## Calculated band gaps of crystals that contain yttrium

The table that follows gathers 9 crystals that contain yttrium together with their band gaps. The values are not measured but calculated, with LDA as implemented in GPAW. The crystal structures used here had previously been relaxed with rev-vdW-DF2. Unlike the other columns, the mean atomic mass requires no calculation of the kind described here, since it is fixed by the formula. The band gaps reported here come from LDA, which usually underestimates them compared with measurement.

```
crystal            mean atomic mass (u)  band gap (eV)
Y2Ge2Te5 (P-3m1)                  106.8            0.9
YInGe2Te5 (P3m1)                  109.7            0.2
YGaBN3 (Cmcm)                      35.2            0.6
Y2AlAuSe5 (P3m1)                   88.5            0.0
YGeSb3Te7 (P3m1)                  118.3            0.4
YGe2SbTe5 (P3m1)                  110.4            0.5
YGe2SbSe5 (P3m1)                   83.4            0.7
Y2GeSb2Te7 (P3m1)                 115.6            0.5
YVS6 (Pm)                          41.5            0.0
```

The band gap gives little indication of the mean atomic mass here. The two do not appear to be related in any clear way. If I take only the 6 crystals that contain germanium, the mean band gap comes to 0.5 eV. The remaining crystals give a mean of 0.2 eV.